We calculated the mean nearest-neighbour distance, minimum direct gap and formation energy of 8 crystals of three elements with rev-vdW-DF2, using Quantum ESPRESSO, and the results are collected in the table. The mean atomic mass in the table is taken from the formula rather than from the calculations.

| crystal | structure | mean atomic mass (u) | mean nearest-neighbour distance (Å) | minimum direct gap (eV) | formation energy (eV/atom) |
|---|---|---|---|---|---|
| SrSnBr4 | P4/nmm | 87.66 | 2.96 | 2.7 | -1.58 |
| CdPbBr4 | P2/m | 106.54 | 2.86 | 2.9 | -1.10 |
| CdPb2I6 | P3m1 | 143.13 | 3.17 | 2.0 | -0.91 |
| MgPbI4 | R-3m | 123.18 | 2.98 | 1.9 | -0.90 |
| W2Se3S | Cm | 106.11 | 2.48 | 1.4 | -0.65 |
| Mo2Te3Se | Pmn2_1 | 108.95 | 2.64 | 0.8 | -0.32 |
| Ga5InTe6 | Cm | 102.42 | 2.60 | 0.6 | -0.32 |
| ZnPbTe2 | P-6m2 | 131.94 | 2.78 | 0.7 | -0.16 |

Of all the crystals listed, CdPbBr4 has the largest minimum direct gap (2.9 eV) and Ga5InTe6 the smallest (0.6 eV). As a rule, though not a strict one, the crystals with a higher formation energy are those with a smaller minimum direct gap. The tendency does not always hold. For CdPbBr4 the formation energy is -1.10 eV/atom, for SrSnBr4 it is -1.58 eV/atom. The minimum direct gap of CdPbBr4 is 2.9 eV, which is larger than the 2.7 eV of SrSnBr4.